**Point defects in crystals that contain silicon: defect formation energy and gap between filled and empty levels**

This table covers 9 point defects in crystals that contain silicon. Their defect formation energy and gap between filled and empty levels were calculated with PBEsol using VASP.

| crystal | crystal structure | defect | defect formation energy (eV) | gap between filled and empty levels (eV) |
|---|---|---|---|---|
| Si3GeO8 | C2/m | O vacancy (site 3 of 3), cell of 35 atoms | 5.4 | 3.9 |
| HfSiC2 | Cm | C vacancy (site 4 of 8), cell of 31 atoms | 1.5 | 0.0 |
| Si9Ge | Cm | Si vacancy (site 9 of 9), cell of 29 atoms | 3.2 | 0.0 |
| Si2Ge3SnN8 | C2 | Ge vacancy (site 1 of 2), cell of 27 atoms | 8.4 | 0.0 |
| SnSiO4 | P2_1 | O vacancy (site 3 of 4), cell of 23 atoms | 3.4 | 1.9 |
| Si3Ge2C5 | R3m | Si vacancy (site 1 of 3), cell of 39 atoms | 6.0 | 0.0 |
| SiSn3O8 | Cmmm | H interstitial, cell of 25 atoms | 0.9 | 0.0 |
| Si3N4 | P6_3/m | Li interstitial, cell of 29 atoms | 2.0 | 0.0 |
| ZrHfSi2O8 | I-4m2 | Zr-on-Si antisite (site 1 of 2), cell of 36 atoms | 1.7 | 4.7 |

Sorting the table by defect formation energy does not bring the gaps between filled and empty levels into any clear order. Split by whether they contain germanium, the crystals give mean defect formation energies of 5.8 eV for the 4 that do and 1.9 eV for the others.